### Results for crystals of three elements: volume per atom, formation energy and density of states near the Fermi level

Below are 12 crystals of three elements, each with its volume per atom, formation energy and density of states near the Fermi level as calculated with PW91 in Quantum ESPRESSO 7.5.

| crystal | structure | volume per atom (Å³) | formation energy (eV/atom) | DOS within 0.2 eV of the Fermi level (states/eV per atom) |
|---|---|---|---|---|
| Hf4C3N | Pm-3m | 12.362 | -1.269 | 0.17 |
| HfMoN | P3m1 | 13.849 | -0.807 | 0.32 |
| LiHg2Si2 | P4/mbm | 20.027 | 0.207 | 0.40 |
| ZrVC2 | P4/mmm | 11.131 | -0.519 | 0.50 |
| TiVSi2 | Pmmm | 13.837 | -0.382 | 0.72 |
| LaIrSi3 | I4mm | 18.340 | -0.835 | 0.33 |
| Rb2WCl6 | Fm-3m | 29.523 | -1.414 | 1.34 |
| ZrTiC2 | P4/mmm | 11.729 | -0.842 | 0.15 |
| ZrSiC2 | P4/mmm | 11.458 | 0.225 | 0.22 |
| Cs2WCl6 | Fm-3m | 32.544 | -1.449 | 1.47 |
| K2WCl6 | Fm-3m | 27.573 | -1.388 | 1.23 |
| LiAg2Ge | Heusler | 16.666 | -0.169 | 0.25 |

The largest volume per atom belongs to Cs2WCl6 (32.544 Å³), the smallest to ZrVC2 (11.131 Å³). Crystals with a higher density of states near the Fermi level mostly have a larger volume per atom as well. Counter to this tendency, the volume per atom of ZrVC2 (11.131 Å³) is smaller than that of LiAg2Ge (16.666 Å³), even though the density of states near the Fermi level of ZrVC2 is higher (0.50 states/eV per atom vs 0.25 states/eV per atom). With only one element exchanged down its group, the volume per atom grows step by step: K2WCl6 27.573 Å³, Rb2WCl6 29.523 Å³, Cs2WCl6 32.544 Å³. The 3 crystals that contain chlorine have a mean volume per atom of 29.880 Å³, the others a mean of 14.378 Å³.